The table below lists the volume per atom, band gap and formation energy of 9 crystals of space group P2/c. All values were calculated with PBEsol in the unnamed plane-wave code. Measured band gaps are usually larger than those calculated with PBEsol.

| crystal | volume per atom (Å³) | band gap (eV) | formation energy (eV/atom) |
|---|---|---|---|
| MgWSe4 | 23.1 | 0.0 | −0.42 |
| CuAuPd | 14.5 | 0.0 | −0.04 |
| LaNbO4 | 13.5 | 3.4 | −3.21 |
| SnSiO3 | 13.3 | 2.3 | −2.18 |
| TaBiO4 | 13.2 | 2.8 | −2.27 |
| HfTiO4 | 12.6 | 2.9 | −3.31 |
| Co8PdRu | 11.2 | 0.0 | 0.12 |
| MgWO4 | 10.9 | 3.4 | −2.50 |
| ZnMoO4 | 10.8 | 2.2 | −1.85 |

Taken together, the 6 crystals in the table that contain oxygen have a mean band gap of 2.8 eV. For the other crystals, the mean is 0.0 eV. Across most of the table, the crystals with a larger band gap are the ones with a lower formation energy. One exception is MgWO4 compared with HfTiO4: its band gap is larger, 3.4 eV against 2.9 eV, but its formation energy of −2.50 eV/atom is higher than the −3.31 eV/atom of HfTiO4.